## Volume per atom and formation energy of crystals that contain zinc

Calculation setup: MACE-MPA-0+D3(BJ), code MACE 0.3.16. The table gives volume per atom and formation energy for 15 crystals that contain zinc. The mean atomic mass is not a calculated result. It follows directly from the formula.

| crystal | structure | volume per atom (Å³) | formation energy (eV/atom) | mean atomic mass (u) |
|---|---|---|---|---|
| MgZnO2 | P-4m2 | 11.96 | -2.196 | 30.42 |
| Mg2Zn5O7 | R3m | 12.09 | -1.928 | 34.82 |
| Zn4Si3GeAs8 | P-4 | 21.78 | -0.150 | 63.61 |
| Mg2ZnCdSe2S2 | Cm | 18.98 | -0.973 | 56.06 |
| ZnS | P6_3mc | 19.51 | -0.869 | 48.72 |
| MgZnO2 | Pna2_1 | 11.95 | -2.218 | 30.42 |
| ZnAl2SnN4 | Pm | 12.10 | -0.756 | 36.76 |
| Mg3ZnSi4P8 | P1 | 20.14 | -0.386 | 31.15 |
| ZnHgS2 | P3m1 | 22.57 | -0.502 | 82.52 |
| Zn2AlGa2InO8 | C2/m | 10.95 | -2.104 | 38.57 |
| Zn5Te3Se2 | Cm | 26.07 | -0.491 | 86.76 |
| ZnAl2O4 | spinel | 9.58 | -2.841 | 26.19 |
| ZnHg4Te5 | I-4m2 | 33.91 | -0.145 | 150.57 |
| ZnHgO2 | P3m1 | 14.70 | -0.911 | 74.49 |
| Zn5TeC2 | P-62m | 16.72 | 0.449 | 59.82 |

Volume per atom ranges from 9.58 Å³ for ZnAl2O4 to 33.91 Å³ for ZnHg4Te5. Sorting by volume per atom roughly sorts by formation energy as well, with a larger volume per atom usually meaning a higher formation energy. Compare ZnHgS2 with Zn5TeC2: volume per atom 22.57 Å³ against 16.72 Å³, so ZnHgS2 has the larger volume per atom. Its formation energy, -0.502 eV/atom, is still lower than the 0.449 eV/atom of Zn5TeC2. The volume per atom of MgZnO2 (Pna2_1) (11.95 Å³) is close to that of ZnAl2SnN4 (12.10 Å³). Their formation energy values, -2.218 eV/atom and -0.756 eV/atom, are not.

Calculations of this kind don't show whether all of these crystals can be made. Some of them exist only on paper.